**Surface energy and minimum direct gap for a set of films with (11-20) faces that contain sulfur**

The table below lists the surface energy and minimum direct gap of 16 films with (11-20) faces that contain sulfur, as calculated with r2SCAN in GPAW.

```
crystal           crystal structure    film  surface energy (J/m²)  minimum direct gap (eV)
Li2S(11-20)                P6_3/mmc   7.8 Å                    0.5                     3.86
ZnHgSeS(11-20)                  R3m   8.1 Å                    0.2                     1.58
ZnPbS2(11-20)                   R3m   3.9 Å                    0.3                     2.26
CsLuS2(11-20)                  R-3m   4.0 Å                    0.4                     3.38
Cd2HgS3(11-20)                 P3m1   4.1 Å                    0.3                     2.07
Cd2HgTeS2(11-20)               P3m1   8.6 Å                    0.2                     1.50
Zn4SeS3(11-20)                 P3m1   3.8 Å                    0.4                     3.55
MgHg2Te2S(11-20)               P3m1   8.9 Å                    0.2                     1.46
BaS(11-20)                NiAs type   6.6 Å                    0.7                     1.88
CdHgTeS(11-20)                 P3m1   6.6 Å                    0.2                     1.70
GaInS3(11-20)                   R3c   6.4 Å                    0.4                     1.59
MgBeHgS3(11-20)                P3m1   5.8 Å                    0.3                     2.50
BaNa2S2(11-20)                P-3m1  11.4 Å                    0.6                     2.93
Hg2TeS(11-20)                   R3m   6.6 Å                    0.2                     1.06
MgCdS2(11-20)                   R3m   6.1 Å                    0.6                     2.87
ZnHgTeS(11-20)                 P3m1   8.6 Å                    0.2                     1.56
```

Taken as a whole, the data suggest that a higher surface energy is usually accompanied by a larger minimum direct gap. An exception is BaS(11-20) compared with CsLuS2(11-20): its surface energy is higher, 0.7 J/m² against 0.4 J/m², yet its minimum direct gap, 1.88 eV, is smaller than the 3.38 eV of CsLuS2(11-20). Of the crystals listed, 5 contain tellurium. Their minimum direct gap averages 1.46 eV, while the remaining crystals average 2.59 eV. Of all entries, the minimum direct gap is largest for Li2S(11-20) and smallest for Hg2TeS(11-20), the values being 3.86 eV and 1.06 eV respectively.